**Crystals of space group Amm2 that contain nitrogen: mean nearest-neighbour distance and Debye temperature**

For 7 crystals of space group Amm2 that contain nitrogen we calculated the mean nearest-neighbour distance and Debye temperature with r2SCAN in the unnamed plane-wave code, and the table collects those values. The mean atomic mass is set by the formula alone, and the calculations don't enter into it.

| crystal | mean atomic mass (u) | mean nearest-neighbour distance (Å) | elastic Debye temperature (K) |
|---|---|---|---|
| Zr3Ta5N8 | 80.7 | 2.2169 | 587.72 |
| Hf3Ta5N8 | 97.0 | 2.2141 | 542.62 |
| Ta5Nb3N8 | 81.0 | 2.2024 | 635.40 |
| Ta5Mo3N8 | 81.5 | 2.1871 | 584.66 |
| ZrTi3N2 | 43.8 | 2.1077 | 646.56 |
| Ta2NbCN2 | 82.5 | 2.0993 | 566.23 |
| Ta2MoCN2 | 83.0 | 2.0617 | 580.12 |

For Debye temperature, the two ends are ZrTi3N2 at 646.56 K and Hf3Ta5N8 at 542.62 K. There's a tendency here in the other direction. Where the mean atomic mass is higher, the Debye temperature is usually lower. Not every crystal fits, though. Ta5Nb3N8 has a mean atomic mass of 81.0 u against 80.7 u for Zr3Ta5N8, but its Debye temperature, at 635.40 K, is higher than the 587.72 K of Zr3Ta5N8.